I have now computed densities for 9 crystals that contain sulfur with r2SCAN, running VASP, and the results are collected in the following table. I list the mean atomic mass for reference. It comes from the chemical formula, not from the calculations.

```json
[
  {"crystal": "VS (WC type)", "density (g/cm³)": 5.2, "mean atomic mass (u)": 41.50},
  {"crystal": "KS (NiAs type)", "density (g/cm³)": 2.1, "mean atomic mass (u)": 35.58},
  {"crystal": "Sn4TeSe2S5 (Cm)", "density (g/cm³)": 4.9, "mean atomic mass (u)": 76.72},
  {"crystal": "NiS (P4_2/m)", "density (g/cm³)": 5.2, "mean atomic mass (u)": 45.38},
  {"crystal": "Cd2Bi2S4IBr (Cm)", "density (g/cm³)": 6.1, "mean atomic mass (u)": 97.78},
  {"crystal": "Mg4Hg2SeS5 (P3m1)", "density (g/cm³)": 4.2, "mean atomic mass (u)": 61.47},
  {"crystal": "GeSb2S4 (I-4m2)", "density (g/cm³)": 4.6, "mean atomic mass (u)": 63.48},
  {"crystal": "ZnHg3S4 (P6_3mc)", "density (g/cm³)": 6.8, "mean atomic mass (u)": 99.42},
  {"crystal": "SnPbSeS (Pmm2)", "density (g/cm³)": 6.6, "mean atomic mass (u)": 109.24}
]
```

On the whole, a higher density is mostly found in the crystals whose mean atomic mass is higher. The trend fails for GeSb2S4 and VS. GeSb2S4 leads in mean atomic mass, 63.48 u to 41.50 u, and yet its density of 4.6 g/cm³ is lower than the 5.2 g/cm³ of VS. GeSb2S4 is less dense than VS even though its atoms are heavier. The reason is that they take up more room: the volume per atom is 23.0 Å³ against 13.1 Å³. Since density is the mean atomic mass divided by the volume per atom, this accounts for the difference. I find the highest density for ZnHg3S4, at 6.8 g/cm³, and the lowest density for KS, at 2.1 g/cm³.